## Crystals of the Cu3Au type, computed lattice parameter a, elastic constant C11 and elastic constant C44

For 14 crystals of the Cu3Au type, lattice parameter a, elastic constant C11 and elastic constant C44 were computed. The method was PET-OMat-S, and the program was UPET. The table shows the results.

| crystal | a (Å) | C11 (GPa) | C44 (GPa) |
|---|---|---|---|
| YAu3 | 4.359 | 135.28 | 7.89 |
| PrTl3 | 4.870 | 52.26 | 21.91 |
| Nb3Cu | 4.072 | 100.94 | 42.22 |
| V3Pd | 3.828 | 155.19 | 47.10 |
| LaPd3 | 4.230 | 161.45 | 48.16 |
| Pd3Pt | 3.943 | 212.46 | 68.85 |
| Pd3Ge | 3.931 | 222.08 | 73.76 |
| MnPd3 | 3.920 | 169.27 | 80.60 |
| MnPt3 | 3.923 | 254.72 | 97.70 |
| Co3Pd | 3.646 | 238.65 | 123.45 |
| Co3Rh | 3.621 | 181.81 | 129.77 |
| MnNi3 | 3.557 | 246.63 | 131.87 |
| NiW3 | 3.904 | 300.94 | 149.56 |
| PtRu3 | 3.841 | 461.40 | 220.96 |

The elastic constant C11 is highest for PtRu3 (461.40 GPa) and lowest for PrTl3 (52.26 GPa). Sorted by elastic constant C44, the crystals show a mostly rising elastic constant C11. A crystal with a higher elastic constant C44 usually has a higher elastic constant C11. Compare MnPd3 and Pd3Pt. For MnPd3, the elastic constant C44 is 80.60 GPa, for Pd3Pt it is 68.85 GPa. So the elastic constant C44 of MnPd3 is higher. But the elastic constant C11 of MnPd3, 169.27 GPa, is lower than that of Pd3Pt, 212.46 GPa. 3 crystals contain platinum. Their mean elastic constant C11 is 309.53 GPa. For the others it is 178.59 GPa.